The table lists the density of states near the Fermi level and Fermi velocity of 8 crystals that contain carbon, calculated with LAK in VASP. The calculations start from structures already relaxed with PBEsol. The mean atomic mass does not come from the calculations. It follows from the formula.

<table>
<tr><th>crystal</th><th>mean atomic mass (u)</th><th>DOS within 0.2 eV of the Fermi level (states/eV per atom)</th><th>mean Fermi velocity (×10⁵ m/s)</th></tr>
<tr><td>HfNbSiC (R3m)</td><td>77.87</td><td>0.604</td><td>4.03</td></tr>
<tr><td>ZrWC2 (P-6m2)</td><td>74.77</td><td>0.554</td><td>3.09</td></tr>
<tr><td>VCrCN (P4/mmm)</td><td>32.24</td><td>0.461</td><td>4.43</td></tr>
<tr><td>WC (Cmcm)</td><td>97.93</td><td>0.391</td><td>7.70</td></tr>
<tr><td>GeC (rock salt)</td><td>42.32</td><td>0.355</td><td>7.00</td></tr>
<tr><td>TaWC2 (R-3m)</td><td>97.20</td><td>0.347</td><td>7.91</td></tr>
<tr><td>Zr2CO (R-3m)</td><td>52.61</td><td>0.278</td><td>7.04</td></tr>
<tr><td>GeSiC2 (Pmm2)</td><td>31.18</td><td>0.233</td><td>7.90</td></tr>
</table>

HfNbSiC has the highest density of states near the Fermi level in the table, 0.604 states/eV per atom, and GeSiC2 the lowest, 0.233 states/eV per atom. The table shows a tendency for the Fermi velocity to decrease as the density of states near the Fermi level increases. Compare HfNbSiC with ZrWC2: HfNbSiC has the higher density of states near the Fermi level (0.604 states/eV per atom versus 0.554 states/eV per atom) but the higher Fermi velocity (4.03 ×10⁵ m/s versus 3.09 ×10⁵ m/s).